**Computed surface energy and mean nearest-neighbour distance of films with (11-20) faces that contain carbon**

Listed below are the surface energy and mean nearest-neighbour distance of 16 films with (11-20) faces that contain carbon. The values were calculated with SevenNet 0.13.0 at the SevenNet-l3i5 level.

| crystal | crystal structure | film | surface energy (J/m²) | mean nearest-neighbour distance (Å) |
|---|---|---|---|---|
| VGaC2(11-20) | P3m1 | 8.4 Å | 1.12 | 1.8779 |
| TiSiC2(11-20) | P3m1 | 9.7 Å | 1.59 | 1.8836 |
| Si2Ge3C3(11-20) | P3m1 | 4.9 Å | 0.72 | 1.9146 |
| CrMo3C2N2(11-20) | P-6m2 | 5.6 Å | 2.28 | 2.0183 |
| NbVC(11-20) | P3m1 | 4.5 Å | 2.79 | 2.0231 |
| TiNbC(11-20) | P3m1 | 6.2 Å | 2.44 | 2.0582 |
| TiTaCN(11-20) | R3m | 9.2 Å | 2.51 | 2.0872 |
| WC(11-20) | WC type | 10.2 Å | 4.89 | 2.1451 |
| HfNbCN(11-20) | P3m1 | 9.3 Å | 2.42 | 2.1625 |
| ZrHfCN(11-20) | P3m1 | 6.4 Å | 2.17 | 2.1649 |
| HfNbC2(11-20) | P-6m2 | 4.8 Å | 2.89 | 2.1696 |
| Ti3NbAl2C2(11-20) | P3m1 | 4.6 Å | 2.31 | 2.2202 |
| SiSn2C(11-20) | P3m1 | 7.8 Å | 0.60 | 2.2963 |
| Zr2CS(11-20) | P6_3/mmc | 5.1 Å | 1.71 | 2.3315 |
| Y2C(11-20) | R-3m | 8.9 Å | 1.09 | 2.3338 |
| La2CCl(11-20) | R-3m | 3.8 Å | 0.35 | 2.5222 |

Among the crystals listed, WC(11-20) exhibits the highest surface energy, at 4.89 J/m², while La2CCl(11-20) exhibits the lowest, at 0.35 J/m². For the crystals considered here, mean nearest-neighbour distance and surface energy vary largely independently of each other. When the crystals are divided according to whether they contain silicon, mean surface energies of 0.97 J/m² (for the 3 that do) and 2.23 J/m² (for the others) are obtained.